The table contains 12 crystals that contain aluminium together with their minimum optical phonon frequency and longitudinal speed of sound, which were calculated with PET-MAD-S 1.6 in UPET 0.3.1.

| crystal | structure | min. optical phonon at Γ (cm⁻¹) | longitudinal speed of sound (km/s) |
|---|---|---|---|
| ScAl3N4 | Pm-3m | 275.49 | 11.150 |
| Al5As2P3 | C2 | 131.96 | 6.749 |
| Al7Mo | Pm-3 | 130.82 | 7.255 |
| Nb6AlAs | Pm-3 | 106.87 | 5.293 |
| Al3Ga4N7 | R3m | 75.57 | 8.448 |
| Al2GaSb2P | Cm | 66.20 | 4.962 |
| AlGa2Sb2As | Imm2 | 61.11 | 4.469 |
| Al2In3P5 | R3m | 42.74 | 5.485 |
| AlInBi2 | P-4m2 | 40.96 | 3.237 |
| LuTa2AlSe8 | Cm | 40.03 | 3.683 |
| AlInHgTe2S2 | C2 | 36.53 | 3.220 |
| Ba4AlSn3 | Pmm2 | 30.01 | 3.187 |

Of all the crystals in the table, ScAl3N4 had the highest longitudinal speed of sound (11.150 km/s), and Ba4AlSn3 had the lowest longitudinal speed of sound (3.187 km/s). Crystals with a higher minimum optical phonon frequency tended to have a higher longitudinal speed of sound as well. The trend was broken by Al5As2P3 and Al3Ga4N7: although the minimum optical phonon frequency of Al5As2P3 (131.96 cm⁻¹) was higher than that of Al3Ga4N7 (75.57 cm⁻¹), its longitudinal speed of sound (6.749 km/s) was lower than that of Al3Ga4N7 (8.448 km/s). Another exception was Al2GaSb2P compared with Al2In3P5. With 66.20 cm⁻¹, Al2GaSb2P had the higher minimum optical phonon frequency (against 42.74 cm⁻¹ for Al2In3P5), yet we obtained a lower longitudinal speed of sound for Al2GaSb2P, 4.962 km/s against 5.485 km/s. Splitting the table into the 3 crystals that contain indium and the rest gave a mean longitudinal speed of sound of 3.981 km/s for the first group and 6.133 km/s for the second.